Shown below are 9 elemental crystals with their elastic constant C44, volume per atom, Young's modulus and bulk modulus. All values were calculated with PBE+D3(BJ) using CP2K.

| crystal | C44 (GPa) | volume per atom (Å³) | Young's modulus (GPa) | bulk modulus (GPa) |
|---|---|---|---|---|
| C (diamond) | 579.8 | 5.64 | 1142 | 440.61 |
| Ge (diamond) | 56.4 | 23.26 | 111 | 60.56 |
| Se (P3_121) | 40.0 | 24.30 | 50 | 28.71 |
| Se (P3_221) | 40.0 | 24.37 | 50 | 28.67 |
| Sn (I4/mmm) | 11.7 | 27.34 | 32 | 50.37 |
| Sn (fcc) | 18.4 | 27.36 | 20 | 51.11 |
| Te (P3_221) | 48.6 | 32.75 | 60 | 37.36 |
| Na (bcc) | 7.2 | 34.81 | 9 | 8.71 |
| Sn (diamond) | 27.4 | 35.98 | 55 | 37.43 |

Among these crystals, the elastic constant C44 is highest for C and lowest for Na, at 579.8 GPa and 7.2 GPa respectively. Crystals with a higher elastic constant C44 tend to have a higher Young's modulus as well. One counterexample is Se (P3_121), whose elastic constant C44 of 40.0 GPa is higher than that of Sn (diamond) (27.4 GPa), although its Young's modulus, 50 GPa, is lower than the 55 GPa of Sn (diamond).